Crystals that contain titanium compared by formation energy, density and mean nearest-neighbour distance

Below are the formation energy, density and mean nearest-neighbour distance of 20 crystals that contain titanium. They come from PBE calculations in VASP. Mean atomic masses are taken from the formula alone.

```
crystal,formation energy (eV/atom),density (g/cm³),mean nearest-neighbour distance (Å),mean atomic mass (u)
LuScTi2O6 (P-3m1),-3.218,5.7,2.03,41.17
Mg2TiO4 (Imma),-2.895,3.5,1.99,22.92
Mg2HfTiO6 (P4/mmm),-2.562,4.9,2.09,37.10
Sr2TiRuO6 (P4/mmm),-2.488,5.7,2.12,42.02
TiGe2O6 (C2),-2.092,3.3,1.77,32.12
ZrTiN2 (P3m1),-1.702,6.4,2.20,41.78
ZrTi3S6O2 (Amm2),-1.612,3.5,2.18,38.27
Ti4AlN5 (C2/m),-1.589,5.1,2.07,28.85
Ti2AlN3 (P6_3mc),-1.303,3.9,1.95,27.46
LiTi2SbS6 (R3),-0.981,3.4,2.43,41.68
TiNb2MoN4 (P-3m1),-0.977,7.7,2.18,48.21
BaTiTe3 (Pm),-0.963,5.7,2.85,113.60
SrTiTe3 (P6_3/mmc),-0.933,5.5,2.97,103.66
Zr2TiC3 (Immm),-0.850,6.1,2.27,44.39
ZrTi3Si4 (Pm),-0.792,4.6,2.52,43.40
Ti4Ru2C3N3 (Pm),-0.603,6.5,2.06,39.31
HfTi3Si8 (Amm2),-0.554,5.1,2.51,45.56
TiNb3Mo2C3 (P3m1),-0.459,7.6,2.15,61.61
TiZn2Co (Heusler),-0.118,7.4,2.59,59.39
Ti4NiCu5 (P4/mmm),-0.048,6.7,2.61,56.79
```

Formation energy and mean atomic mass mostly rise together. A higher formation energy usually comes with a higher mean atomic mass. Ti2AlN3 and LuScTi2O6 go against this trend. The formation energy of Ti2AlN3 is higher (-1.303 eV/atom against -3.218 eV/atom). Yet its mean atomic mass is lower: 27.46 u against 41.17 u. LiTi2SbS6 and BaTiTe3 have nearly the same formation energy, -0.981 eV/atom and -0.963 eV/atom. Their mean atomic masses differ clearly: 41.68 u and 113.60 u. Ti4NiCu5 has the highest formation energy, -0.048 eV/atom. LuScTi2O6 has the lowest formation energy, -3.218 eV/atom.